Calculations with the unnamed plane-wave code at the PBE+D3(BJ) level yielded the distance to the site's neighbours, density of states near the Fermi level and substitution energy reported below for 10 point defects in crystals that contain hafnium.

| crystal | crystal structure | defect | mean distance to neighbours (Å) | DOS within 0.4 eV of the Fermi level (states/eV per atom) | substitution energy (eV) |
|---|---|---|---|---|---|
| HfTaSeS3 | P3m1 | Y-doped, cell of 24 atoms | 2.63 | 0.33 | 0.26 |
| HfTiTe4 | P-3m1 | Nb-doped, cell of 24 atoms | 2.82 | 0.44 | 1.21 |
| Hf3WSe8 | Pmm2 | S-doped, cell of 24 atoms | 2.53 | 0.42 | -0.55 |
| ZrHfTe2Se2 | P3m1 | As-doped, cell of 24 atoms | 2.62 | 0.26 | 1.53 |
| HfNbS4 | P-3m1 | Ta-doped, cell of 24 atoms | 2.48 | 0.34 | -0.09 |
| ZrHf2Te3Se3 | P3m1 | Ta-doped, cell of 36 atoms | 2.72 | 0.28 | 1.78 |
| Hf2Te2SeS | Cm | P-doped, cell of 24 atoms | 2.52 | 0.23 | 1.89 |
| Hf3TeSe4S | P3m1 | Sb-doped, cell of 36 atoms | 2.95 | 0.20 | 1.24 |
| HfNbSnS6 | P3m1 | Ta-doped, cell of 36 atoms | 2.47 | 0.30 | 1.71 |
| HfTaTeSe3 | Pm | Cl-doped, cell of 24 atoms | 2.61 | 0.45 | -0.22 |

Among the crystals in the table, P-doped Hf2Te2SeS has the highest substitution energy (1.89 eV), whereas S-doped Hf3WSe8 has the lowest (-0.55 eV). In general, a higher substitution energy goes along with a lower density of states near the Fermi level in this set. This trend does not hold for every pair, however. Of Ta-doped ZrHf2Te3Se3 and Sb-doped Hf3TeSe4S, Ta-doped ZrHf2Te3Se3 has the higher substitution energy (1.78 eV against 1.24 eV), yet its density of states near the Fermi level (0.28 states/eV per atom) is higher than that of Sb-doped Hf3TeSe4S (0.20 states/eV per atom). All defects are neutral, and their energies refer to atoms exchanged with the pure elements.